## Computed mean nearest-neighbour distance, surface energy and density of states near the Fermi level of films with (010) faces

The mean nearest-neighbour distance, surface energy and density of states near the Fermi level in the following table are calculated values. They were obtained with PBE in the unnamed plane-wave code for 12 films with (010) faces.

```
crystal	crystal structure	film	mean nearest-neighbour distance (Å)	surface energy (J/m²)	DOS within 0.2 eV of the Fermi level (states/eV per atom)
HfWO4(010)	Cmmm	7.0 Å	1.98	0.75	0.66
Zr3TiN2(010)	Amm2	3.8 Å	2.15	2.11	0.91
Fe5Co(010)	Cmmm	6.0 Å	2.44	2.42	0.99
Al3Cu4AgPt2(010)	Cm	8.4 Å	2.51	1.16	0.39
HfTiSi2(010)	Pmc2_1	10.3 Å	2.52	2.35	0.70
In2Ni3Sb2(010)	Cm	4.1 Å	2.53	0.87	0.67
NaY2ScS4(010)	C2/m	5.8 Å	2.63	0.95	0.51
GdScSi2(010)	Amm2	12.5 Å	2.65	1.58	0.83
WMo(010)	Cmmm	13.5 Å	2.69	3.03	0.68
TaW(010)	Cmmm	9.3 Å	2.75	2.69	0.81
CuAuSn8(010)	C222	12.2 Å	2.79	0.32	0.51
InSn(010)	Cmme	9.3 Å	3.25	0.36	0.50
```

In most cases, the crystals whose density of states near the Fermi level is higher are also those whose surface energy is higher. Not every pair fits. Take Zr3TiN2(010) (density of states near the Fermi level 0.91 states/eV per atom, surface energy 2.11 J/m²) and WMo(010) (density of states near the Fermi level 0.68 states/eV per atom, surface energy 3.03 J/m²): Zr3TiN2(010) has the higher density of states near the Fermi level, yet its surface energy is lower. The density of states near the Fermi level ranges from 0.39 states/eV per atom for Al3Cu4AgPt2(010) to 0.99 states/eV per atom for Fe5Co(010).